The following values of the longitudinal speed of sound and elastic constant C33 refer to 16 crystals of space group I4/mmm and were obtained from PET-OMAD-S calculations performed with UPET 0.3.1.

```
crystal   longitudinal speed of sound (km/s)  C33 (GPa)
Ti2WN3                                   7.1     625.44
HfTi2C3                                  7.6     532.73
NbMo2                                    5.8     362.70
Sc2GaC2                                  7.6     343.94
Ga3InN4                                  6.9     335.83
VAl3                                     7.9     247.52
Al4Ag3                                   4.7     135.52
ZrH2                                     5.2     135.31
LaScP                                    4.9     129.33
Ba2HfSe4                                 3.7      96.96
Ca2Sb                                    4.4      96.95
Mg2Sb                                    4.1      79.87
BaRu2As2                                 4.1      77.35
Ca4CCl4                                  5.7      65.30
KAgO                                     3.4      54.86
K2Na3Cl5                                 4.2      47.56
```

At the upper end of the elastic constant C33 values stands Ti2WN3, with 625.44 GPa. At the lower end stands K2Na3Cl5, with 47.56 GPa. In general, a higher longitudinal speed of sound goes together with a higher elastic constant C33 in this set, although the relation is not strict. An exception is Ca4CCl4 compared with Ba2HfSe4: its longitudinal speed of sound is higher, 5.7 km/s against 3.7 km/s, yet its elastic constant C33, 65.30 GPa, is lower than the 96.96 GPa of Ba2HfSe4. With almost equal longitudinal speed of sound, namely 5.8 km/s for NbMo2 and 5.7 km/s for Ca4CCl4, the two crystals nevertheless show a clear difference in elastic constant C33: 362.70 GPa and 65.30 GPa.